Results for crystals of three elements: Fermi velocity, density of states near the Fermi level and net spin moment per atom

The Fermi velocity, density of states near the Fermi level and net spin moment per atom shown here for 15 crystals of three elements come from SCAN calculations run in GPAW. These calculations start from structures that were relaxed with PBE beforehand. No calculation is needed for the mean atomic mass, since the formula fixes it.

| crystal | structure | mean Fermi velocity (×10⁵ m/s) | mean atomic mass (u) | DOS within 0.2 eV of the Fermi level (states/eV per atom) | net moment per atom (μB) |
|---|---|---|---|---|---|
| CoNiSi2 | Pmm2 | 5.3 | 43 | 0.2 | 0.121 |
| KTiS2 | R-3m | 2.4 | 38 | 0.3 | 0.250 |
| TiGa2Ag | Heusler | 4.6 | 74 | 0.6 | 0.338 |
| TiAl2Ag | Heusler | 4.4 | 52 | 0.6 | 0.415 |
| AlCoCu | P3m1 | 4.4 | 50 | 0.5 | 0.515 |
| AlCoAg | P3m1 | 4.8 | 65 | 0.4 | 0.521 |
| MnMoP2 | P-3m1 | 4.3 | 53 | 0.4 | 0.526 |
| AlCoCu | half-Heusler | 3.1 | 50 | 1.1 | 0.533 |
| AlCoNi | P3m1 | 3.1 | 48 | 0.8 | 0.650 |
| Co2IrRu | P4/mmm | 3.6 | 103 | 1.2 | 0.858 |
| CrCdTe2 | R3m | 3.8 | 105 | 0.5 | 1.000 |
| V2SeS | P-6m2 | 3.2 | 53 | 0.5 | 1.277 |
| Fe2PI | P-6m2 | 2.3 | 67 | 1.2 | 1.334 |
| MnPtSb | half-Heusler | 7.6 | 124 | 0.3 | 1.403 |
| MnCrTe2 | R3m | 4.2 | 91 | 0.4 | 2.250 |

The net spin moment per atom and the mean atomic mass mostly move together, so a larger net spin moment per atom usually means a higher mean atomic mass. Not every pair fits. The net spin moment per atom of AlCoNi is larger than that of TiGa2Ag (0.650 μB against 0.338 μB), and still the mean atomic mass of AlCoNi is lower (48 u against 74 u). Fe2PI breaks the pattern too when set against Co2IrRu. Its net spin moment per atom is larger (1.334 μB compared with 0.858 μB), but the mean atomic mass of Fe2PI (67 u) is lower than that of Co2IrRu (103 u).